### Computed maximum atomic spin moment and substitution energy for manganese-doped crystals

This table covers 11 manganese-doped crystals. The maximum atomic spin moment and substitution energy shown for each were computed with r2SCAN, and the runs were done in GPAW.

| crystal | crystal structure | defect | max. spin moment of an atom (μB) | substitution energy (eV) |
|---|---|---|---|---|
| CdS | rock salt | Mn-doped, cell of 32 atoms | 4.354 | -0.5 |
| NbSnS2 | P6_3/mmc | Mn-doped, cell of 32 atoms | 4.270 | 0.0 |
| LiGa2AgTe4 | I-4 | Mn-doped, cell of 32 atoms | 4.093 | 0.4 |
| NiSi2 | fluorite | Mn-doped, cell of 24 atoms | 3.654 | -0.4 |
| SiGe | Cm | Mn-doped, cell of 36 atoms | 3.540 | 1.5 |
| KFeSe2 | C2/c | Mn-doped, cell of 32 atoms | 3.424 | -0.4 |
| Al2Cu | P-3m1 | Mn-doped, cell of 27 atoms | 3.260 | 0.1 |
| TaSiAs | P4/nmm | Mn-doped, cell of 24 atoms | 3.070 | 1.7 |
| SiC | P6_3mc | Mn-doped, cell of 32 atoms | 2.988 | 2.7 |
| MoB | Cmcm | Mn-doped, cell of 28 atoms | 2.962 | 0.4 |
| Ge3N4 | Fd-3m | Mn-doped, cell of 28 atoms | 2.904 | -1.1 |

We see no clear trend linking the maximum atomic spin moment to the substitution energy in this set. A similar maximum atomic spin moment does not mean a similar substitution energy. For Mn-doped SiC and Mn-doped MoB the maximum atomic spin moment is 2.988 μB and 2.962 μB, but the substitution energy is 2.7 eV and 0.4 eV. If we split the table, the 4 crystals that contain silicon come to a mean substitution energy of 1.4 eV, compared with -0.2 eV for the remaining ones.

The defect energies are for neutral defects, with atoms exchanged with the pure elements.